Computed distance to the site's neighbours and change in volume per atom for a set of tellurium-doped crystals

We calculated the distance to the site's neighbours and change in volume per atom of 12 tellurium-doped crystals with rVV10, using the unnamed code, and collect the results in the table below.

\begin{tabular}{lrrrr}
\hline
crystal & crystal structure & defect & mean distance to neighbours (Å) & change in volume (\%) \\
\hline
TaS2 & P6\_3/mmc & Te-doped, cell of 24 atoms & 2.84 & 3.16 \\
HfTiSe2S2 & P3m1 & Te-doped, cell of 24 atoms & 2.89 & 2.85 \\
Sb2AsS2 & C2/m & Te-doped, cell of 30 atoms & 2.84 & 2.42 \\
NbMoS4 & Cm & Te-doped, cell of 36 atoms & 2.77 & 2.11 \\
CrCuBr4 & P2/m & Te-doped, cell of 24 atoms & 2.62 & 1.73 \\
InSe & P-6m2 & Te-doped, cell of 32 atoms & 2.86 & 1.46 \\
HfSe2 & CdI2 type & Te-doped, cell of 27 atoms & 2.82 & 1.43 \\
Ga3Se2S & P3m1 & Te-doped, cell of 36 atoms & 2.66 & 1.39 \\
Mo2SBr2 & Cmcm & Te-doped, cell of 30 atoms & 2.80 & 0.47 \\
SnS2 & P6\_3mc & Te-doped, cell of 54 atoms & 2.71 & 0.45 \\
PbI2 & P3m1 & Te-doped, cell of 36 atoms & 3.16 & -0.80 \\
Pb3I5Br & P3m1 & Te-doped, cell of 36 atoms & 3.16 & -0.81 \\
\hline
\end{tabular}

The change in volume per atom does not follow the distance to the site's neighbours in any clear way across the table. Although the distance to the site's neighbours is almost identical for Te-doped TaS2 (2.84 Å) and Te-doped HfSe2 (2.82 Å), the change in volume per atom differs markedly, at 3.16 % and 1.43 %, respectively. Separating the 7 crystals that contain sulfur from the rest gives mean values of the change in volume per atom of 1.84 % and 0.60 %, respectively.